The table below lists the maximum shift of a host atom and gap between filled and empty levels of 14 point defects in crystals that contain tantalum, which I calculated with r2SCAN in the unnamed plane-wave code.

| crystal | crystal structure | defect | max. shift of a host atom (Å) | gap between filled and empty levels (eV) |
|---|---|---|---|---|
| ScTaPb2O6 | Amm2 | O interstitial, cell of 31 atoms | 0.75 | 3.14 |
| LaTaSi2O8 | I-4m2 | Si vacancy (site 2 of 2), cell of 47 atoms | 0.47 | 2.59 |
| Y2TaNbO8 | C2 | Nb vacancy, cell of 47 atoms | 0.35 | 1.42 |
| TaNbAl2O8 | Pnc2 | Ta vacancy, cell of 47 atoms | 0.33 | 0.83 |
| TaCr3Ag2S8 | R-3m | S vacancy (next to 1 Ag and 3 Cr), cell of 27 atoms | 1.70 | 0.59 |
| Ba3MgTaNbO9 | P3m1 | Nb interstitial, cell of 31 atoms | 0.67 | 0.36 |
| LaYTa2O8 | C2 | Y-on-Ta antisite (site 1 of 2), cell of 24 atoms | 0.34 | 0.35 |
| TaNbO5 | Amm2 | O vacancy (next to 1 Nb and 1 Ta), +2.4% biaxial strain in the (001) plane, cell of 27 atoms | 0.50 | 0.32 |
| Ba2TaBiO6 | R-3 | Bi-on-Ta antisite, cell of 40 atoms | 0.13 | 0.31 |
| TaFePb2O6 | Fm-3m | Fe-on-Ta antisite, cell of 40 atoms | 0.09 | 0.29 |
| Ba2LaTaO6 | R-3 | Ba vacancy, cell of 29 atoms | 0.19 | 0.00 |
| TaInO4 | P2/c | Cu interstitial, cell of 25 atoms | 0.21 | 0.00 |
| Ba2TaAlO6 | P4/mmm | Ba vacancy, cell of 39 atoms | 0.08 | 0.00 |
| Ta3NbN4O4 | Cm | N vacancy (next to 2 Ta), cell of 35 atoms | 0.30 | 0.00 |

I find the largest maximum shift of a host atom for the S vacancy in TaCr3Ag2S8, at 1.70 Å, and the smallest for the Ba vacancy in Ba2TaAlO6, at 0.08 Å. As a rough rule, the larger the maximum shift of a host atom, the larger the gap between filled and empty levels, with some exceptions. Not every pair fits. For the O vacancy in TaNbO5 and the Ta vacancy in TaNbAl2O8 the maximum shift of a host atom is 0.50 Å and 0.33 Å, the gap between filled and empty levels 0.32 eV and 0.83 eV, so the O vacancy in TaNbO5 has the smaller gap between filled and empty levels in spite of its larger maximum shift of a host atom.